**Band gaps across crystals of space group P-4m2**

Below you'll find 9 crystals of space group P-4m2 with their band gaps. These are calculated values. The method was PBEsol, run in the unnamed plane-wave code. Mean atomic mass needs no calculation here. The formula alone gives it.

```json
[
  {"crystal": "Ta2H", "band gap (eV)": 0.0, "mean atomic mass (u)": 120.97},
  {"crystal": "Cd2TeSe", "band gap (eV)": 0.4, "mean atomic mass (u)": 107.85},
  {"crystal": "MgCdTe2", "band gap (eV)": 1.4, "mean atomic mass (u)": 97.98},
  {"crystal": "CdGeAs2", "band gap (eV)": 0.0, "mean atomic mass (u)": 83.72},
  {"crystal": "SiGe2Sn", "band gap (eV)": 0.0, "mean atomic mass (u)": 73.01},
  {"crystal": "Si2GeSn", "band gap (eV)": 0.1, "mean atomic mass (u)": 61.88},
  {"crystal": "GaAlP2", "band gap (eV)": 1.5, "mean atomic mass (u)": 39.66},
  {"crystal": "Si3Ge", "band gap (eV)": 0.3, "mean atomic mass (u)": 39.22},
  {"crystal": "Al3Cu", "band gap (eV)": 0.0, "mean atomic mass (u)": 36.12}
]
```

Sorting by mean atomic mass doesn't bring the band gap into any clear order. The 4 crystals that contain germanium have a mean band gap of 0.1 eV. The others average 0.7 eV. GaAlP2 has a mean atomic mass of 39.66 u and Si3Ge one of 39.22 u, nearly the same. The band gap is 1.5 eV for GaAlP2 but 0.3 eV for Si3Ge.